### Point defects in crystals that contain titanium: distance to the site's neighbours, density of states near the Fermi level and change in volume per atom

Below are 13 point defects in crystals that contain titanium with their distance to the site's neighbours, density of states near the Fermi level and change in volume per atom. All values come from PBEsol calculations run in VASP.

| crystal | crystal structure | defect | mean distance to neighbours (Å) | DOS within 0.4 eV of the Fermi level (states/eV per atom) | change in volume (%) |
|---|---|---|---|---|---|
| TiNbCo4 | F-43m | Ta-doped, cell of 24 atoms | 2.76 | 1.44 | 0.1 |
| ZrTiN2 | R-3m | Mo-doped, cell of 28 atoms | 2.20 | 0.40 | 0.2 |
| TiZnCdPd | Pmm2 | 12.5% Al | 2.84 | 0.75 | 0.3 |
| TiRu5W4 | P4/mmm | 12.5% Ta | 2.79 | 0.88 | 0.6 |
| Ti3MoSi3Ge | Pmm2 | 16.7% Ga, −2.4% biaxial strain in the (001) plane | 2.75 | 0.64 | 1.0 |
| TiMo2 | Fmmm | 12.5% Zr | 2.77 | 0.95 | 1.3 |
| ZrHf2TiSi8 | C222 | 12.5% Al | 2.77 | 0.43 | 2.0 |
| TiPdGe | P-62m | Sn-doped, cell of 27 atoms | 2.68 | 0.65 | 2.0 |
| TiSi | Cmmm | 12.5% Hf | 2.79 | 0.58 | 2.7 |
| HfTiN | Cmmm | 25% Pb | 2.52 | 0.55 | 2.9 |
| Hf2TiCN2 | P3m1 | Se-doped, cell of 24 atoms | 2.45 | 0.29 | 4.9 |
| TiRuPb2O6 | I4/m | 16.7% F | 2.22 | 0.36 | 5.4 |
| TiH2 | fluorite | Pb-doped, cell of 24 atoms | 2.46 | 0.46 | 8.9 |

The distance to the site's neighbours mostly follows the density of states near the Fermi level. A crystal whose density of states near the Fermi level is higher usually also has a larger distance to the site's neighbours. The tendency does not hold for Ta-doped TiNbCo4 and TiSi with 12.5% Hf. With a density of states near the Fermi level of 1.44 states/eV per atom against 0.58 states/eV per atom, Ta-doped TiNbCo4 still has a distance to the site's neighbours of 2.76 Å, which is smaller than the 2.79 Å of TiSi with 12.5% Hf. The largest distance to the site's neighbours in the table belongs to TiZnCdPd with 12.5% Al (2.84 Å), the smallest to Mo-doped ZrTiN2 (2.20 Å).